# Crystals of space group Pmn2_1 compared by lattice parameter a, Debye temperature and effective electron mass

This table gathers the lattice parameter a, Debye temperature and effective electron mass of 6 crystals of space group Pmn2_1, all computed at the PBEsol level with Quantum ESPRESSO.

```json
[
  {"crystal": "AlHO2", "a (Å)": 2.84, "elastic Debye temperature (K)": 1119.3, "electron mass (mₑ)": 0.4},
  {"crystal": "GaHO2", "a (Å)": 2.97, "elastic Debye temperature (K)": 724.8, "electron mass (mₑ)": 0.3},
  {"crystal": "InHO2", "a (Å)": 3.28, "elastic Debye temperature (K)": 507.4, "electron mass (mₑ)": 0.2},
  {"crystal": "FeSeS", "a (Å)": 3.44, "elastic Debye temperature (K)": 577.1, "electron mass (mₑ)": 1.4},
  {"crystal": "GaInS2", "a (Å)": 3.77, "elastic Debye temperature (K)": 271.8, "electron mass (mₑ)": 0.3},
  {"crystal": "AlInAs2", "a (Å)": 4.16, "elastic Debye temperature (K)": 295.5, "electron mass (mₑ)": 0.1}
]
```

Broadly speaking, Debye temperature and lattice parameter a move in opposite directions in this table. One departure from the rule concerns FeSeS and InHO2. Although FeSeS has the higher Debye temperature (577.1 K, compared with 507.4 K), its lattice parameter a of 3.44 Å is larger than the 3.28 Å of InHO2. The Debye temperature ranges from 271.8 K for GaInS2 to 1119.3 K for AlHO2. In the series AlHO2 1119.3 K, GaHO2 724.8 K, InHO2 507.4 K, only one element changes, moving down a group of the periodic table, and the Debye temperature falls at every step.